Elastic constant C12 and formation energy across crystals of space group Pm-3m

The table lists the elastic constant C12 and formation energy of 12 crystals of space group Pm-3m, calculated with PET-OMat-S in UPET. The formula alone fixes the mean atomic mass, so it is not a calculated result.

| crystal | mean atomic mass (u) | C12 (GPa) | formation energy (eV/atom) |
|---|---|---|---|
| CaB6 | 15 | -0.5 | -0.40 |
| NdB6 | 30 | 29.9 | -0.47 |
| TiCr3N4 | 32 | 121.5 | -0.78 |
| SrP6 | 39 | 25.9 | 0.44 |
| AlFe3Ge | 53 | -23.5 | 0.78 |
| ScIn3N4 | 56 | 115.8 | -0.26 |
| Sc4Se3S | 56 | 30.1 | -1.64 |
| Fe8Co3Ni | 57 | 116.8 | 0.48 |
| MgSn3S4 | 64 | 22.3 | -0.59 |
| AlSn3N | 79 | 58.2 | 0.53 |
| Li3SbTe4 | 82 | -1.0 | -0.30 |
| Na3SbTe4 | 88 | 2.6 | -0.22 |

The table reveals no clear link between the elastic constant C12 and the formation energy. TiCr3N4 has the highest elastic constant C12 in the table, 121.5 GPa, and AlFe3Ge the lowest, -23.5 GPa. The mean elastic constant C12 is 98.5 GPa for the 3 crystals that contain nitrogen and 22.5 GPa for all others.